Data set: elastic constant C11 and minimum optical phonon frequency of crystals of space group P6/mmm

Each row holds one of 17 crystals of space group P6/mmm, with its elastic constant C11 and minimum optical phonon frequency as calculated by SevenNet-0 in SevenNet.

\begin{tabular}{lrr}
\hline
crystal & C11 (GPa) & min. optical phonon at Γ (cm⁻¹) \\
\hline
SrGdCu10 & 131 & 54 \\
ThCu2H2 & 177 & 40 \\
Mn3ZnGe2 & 76 & -75 \\
YPt6B2 & 249 & 53 \\
TiB2 & 464 & 350 \\
CaLi5 & 32 & 90 \\
CaPt6B2 & 219 & 60 \\
NbFe6Sn6 & 162 & -49 \\
LiGa2 & 65 & 69 \\
NaAlPt3 & 220 & 50 \\
NaPt3C & 234 & -142 \\
ThCo2H2 & 164 & -696 \\
SrScCu10 & 144 & 51 \\
LaH2F & 112 & 54 \\
NbFe6Si6 & 288 & 57 \\
ThNi2H2 & 220 & -186 \\
SrPt6B2 & 206 & 67 \\
\hline
\end{tabular}

Knowing the minimum optical phonon frequency of a crystal here tells little about its elastic constant C11. TiB2 has the highest minimum optical phonon frequency in the table, at 350 cm⁻¹, and ThCo2H2 has the lowest, at -696 cm⁻¹. The mean minimum optical phonon frequency is -281 cm⁻¹ among the 3 crystals that contain thorium and 49 cm⁻¹ among the others.

When the phonon table shows a negative frequency, the calculation has found an imaginary mode, so the structure is not stable in its present form.